Densities of states near the Fermi level of crystals that contain hafnium

The table below gives the densities of states near the Fermi level of 8 crystals that contain hafnium, calculated with RPBE in SIESTA 5.4.2. All geometries had been relaxed with PBE prior to the calculations reported here. Mean atomic masses are derived from the formulas and are not outputs of the calculations.

| crystal | DOS within 0.2 eV of the Fermi level (states/eV per atom) | mean atomic mass (u) |
|---|---|---|
| HfCo (CsCl type) | 0.663 | 118.7 |
| HfNi2Sb (P6_3/mmc) | 0.681 | 104.4 |
| HfTa3C2N2 (P3m1) | 0.432 | 96.7 |
| HfNi3 (P6_3/mmc) | 0.245 | 88.6 |
| HfTiSi2Ge2 (C2) | 0.347 | 71.3 |
| HfTa2O6 (P-3m1) | 0.323 | 70.7 |
| HfTiSi2 (Pmc2_1) | 0.285 | 70.6 |
| HfTiSi4 (Amm2) | 0.235 | 56.4 |

As a rule, the density of states near the Fermi level is higher where the mean atomic mass is higher, though the trend is not strict. For HfNi3 and HfTa2O6, the relation is reversed. The mean atomic mass of HfNi3 is higher (88.6 u against 70.7 u), but its density of states near the Fermi level is lower (0.245 states/eV per atom against 0.323 states/eV per atom).